I calculated the density of states near the Fermi level, mean nearest-neighbour distance and density of 6 crystals that contain chromium with PBE in ABINIT 10.8.3, and the table below lists the results. The mean atomic mass is fixed by the formula, so it is not part of the calculated results.

| crystal | structure | DOS within 0.2 eV of the Fermi level (states/eV per atom) | mean nearest-neighbour distance (Å) | density (g/cm³) | mean atomic mass (u) |
|---|---|---|---|---|---|
| Ti2CrN3 | P-3m1 | 0.455 | 2.0958 | 5.622 | 31.63 |
| CrInCN | P4/mmm | 0.500 | 2.2561 | 6.877 | 48.21 |
| TaCrN2 | Imm2 | 0.530 | 2.1197 | 11.165 | 65.24 |
| MgCrO3 | cubic perovskite | 0.726 | 2.0172 | 3.991 | 24.86 |
| VCr | CsCl type | 0.925 | 2.5269 | 6.881 | 51.47 |
| Cr3GaO | Pm-3m | 0.989 | 2.0742 | 7.138 | 48.34 |

- I get the lowest density for MgCrO3 (3.991 g/cm³) and the highest density for TaCrN2 (11.165 g/cm³).
- The mean atomic mass and the density tend to rise together in this table, although a few rows break the pattern.
- I note VCr as an exception. Against Cr3GaO, it has the higher mean atomic mass (51.47 u against 48.34 u), while its density is lower (6.881 g/cm³ against 7.138 g/cm³).
- Why is VCr less dense than Cr3GaO despite the heavier atoms? Its volume per atom is larger: 12.420 Å³ compared with 11.246 Å³. That accounts for it.